This table holds 6 crystals that contain aluminium. Each row gives the Fermi velocity, volume per atom and density, calculated with PBE in CP2K.

| crystal | mean Fermi velocity (×10⁵ m/s) | volume per atom (Å³) | density (g/cm³) |
|---|---|---|---|
| Al2Cu (CdI2 type) | 10.150 | 14.792 | 4.397 |
| AlW3 (Fm-3m) | 4.576 | 15.682 | 15.314 |
| TiAlRuW (F-43m) | 2.848 | 15.254 | 9.791 |
| AlNi2Mo (Heusler) | 3.101 | 12.904 | 7.731 |
| AlW (Imma) | 5.246 | 15.473 | 11.313 |
| AlRu (P3m1) | 3.548 | 14.525 | 7.320 |

Al2Cu shows the lowest density, 4.397 g/cm³. AlW3 shows the highest, 15.314 g/cm³. Crystals with a higher density mostly have a larger volume per atom as well. An exception is AlNi2Mo against Al2Cu. Its density is higher (7.731 g/cm³ against 4.397 g/cm³), yet its volume per atom is smaller (12.904 Å³ against 14.792 Å³). Density is the mean atomic mass divided by the volume per atom. With mass in u and volume in Å³, we multiply by 1.6605 to get g/cm³.